**Results for phosphorus-doped crystals that contain selenium: maximum gap near the Fermi level and maximum atomic spin moment**

This table gives calculated values of the maximum gap near the Fermi level and maximum atomic spin moment for 7 phosphorus-doped crystals that contain selenium. All calculations were carried out with HSE06@PBE in GPAW. Before these calculations, all structures were relaxed using r2SCAN.

| crystal | crystal structure | defect | max. gap near the Fermi level (eV) | max. spin moment of an atom (μB) |
|---|---|---|---|---|
| Ba3SrH6Se12N2 | P-6 | P-doped, cell of 24 atoms | 0.87 | 0.3 |
| In2CdSe4 | P-42m | P-doped, cell of 28 atoms | 1.37 | 0.3 |
| Na2MgSe2 | Ibam | P-doped, cell of 30 atoms | 1.31 | 0.3 |
| Sn2SeS3 | Imm2 | P-doped, cell of 24 atoms | 0.72 | 0.2 |
| MgCdSeS | Pmm2 | P-doped, cell of 32 atoms | 1.19 | 0.2 |
| In2SeS | – | P-doped, sheet, cell of 36 atoms | 1.10 | 0.2 |
| Mg4Te3Se | P-4m2 | P-doped, cell of 32 atoms | 1.85 | 0.2 |

No clear trend links the maximum atomic spin moment to the maximum gap near the Fermi level in these results. Averaged over the 3 crystals that contain magnesium, the maximum gap near the Fermi level is 1.45 eV. The remaining crystals average 1.02 eV.